# Tabulated longitudinal speed of sound, density and Poisson's ratio for crystals that contain selenium

The table that follows gives calculated values of longitudinal speed of sound, density and Poisson's ratio for 14 crystals that contain selenium. All calculations were run in UPET 0.3.1 with PET-OMat-S. Calculations of this kind do not show whether all of these crystals can be made. Some of them exist only on paper.

```
crystal      structure  longitudinal speed of sound (km/s)  density (g/cm³)  Poisson's ratio
Pb5SeS4           Immm                               3.328            7.461            0.282
SnPb3Se4          Cmmm                               3.158            7.436            0.280
Cd3PbSe4         Pm-3m                               3.554            7.042            0.286
Sn2Bi2Se5           Cm                               2.858            6.347            0.277
BeCdHgSe3         P3m1                               3.425            6.013            0.350
ZnCd2HgSe4          Cm                               3.416            5.888            0.332
Ge3Sn2Te4Se         Cm                               2.947            5.868            0.263
InCuSeS             C2                               3.986            5.093            0.337
Mg2HgTe2Se       I-4m2                               3.350            4.963            0.331
MgZn4Se5           R3m                               4.283            4.656            0.301
Ti4TeSe2S5          Cm                               4.144            4.074            0.276
Al4CdAs4Se         R3m                               5.135            4.046            0.269
Mg3Zn3Se4S2      P-4m2                               4.696            3.741            0.320
Li2SeS          P6_3mc                               4.371            2.893            0.297
```

- Of the crystals listed, Pb5SeS4 has the highest density, at 7.461 g/cm³, and Li2SeS the lowest, at 2.893 g/cm³.
- A higher longitudinal speed of sound generally goes along with a lower density in this table.
- Counter to this trend, the longitudinal speed of sound of Cd3PbSe4 (3.554 km/s) is higher than that of Ge3Sn2Te4Se (2.947 km/s), and yet the density of Cd3PbSe4 (7.042 g/cm³) is higher than that of Ge3Sn2Te4Se (5.868 g/cm³).
- Similar as they are in longitudinal speed of sound (3.328 km/s for Pb5SeS4, 3.350 km/s for Mg2HgTe2Se), these two crystals are far apart in density (7.461 g/cm³ and 4.963 g/cm³).